Calculated Fermi velocities of 6 crystals of the NiAs type are given below. Method: RPBE. Program: GPAW 26.7.0. Before these calculations, all structures had been relaxed with PBEsol. The column of mean atomic mass follows directly from each formula.

| crystal | mean atomic mass (u) | mean Fermi velocity (×10⁵ m/s) |
|---|---|---|
| CoCu | 61.24 | 3.15 |
| MnSe | 66.95 | 4.05 |
| PdTe | 117.01 | 6.05 |
| NiGe | 65.66 | 6.89 |
| HfN | 96.25 | 7.44 |
| PdBi | 157.70 | 8.64 |

In most cases, the higher the Fermi velocity, the higher the mean atomic mass. NiGe and MnSe depart from this. The Fermi velocity of NiGe is higher (6.89 ×10⁵ m/s against 4.05 ×10⁵ m/s), but its mean atomic mass is lower (65.66 u against 66.95 u). Of the crystals listed, PdBi has the highest Fermi velocity and CoCu the lowest.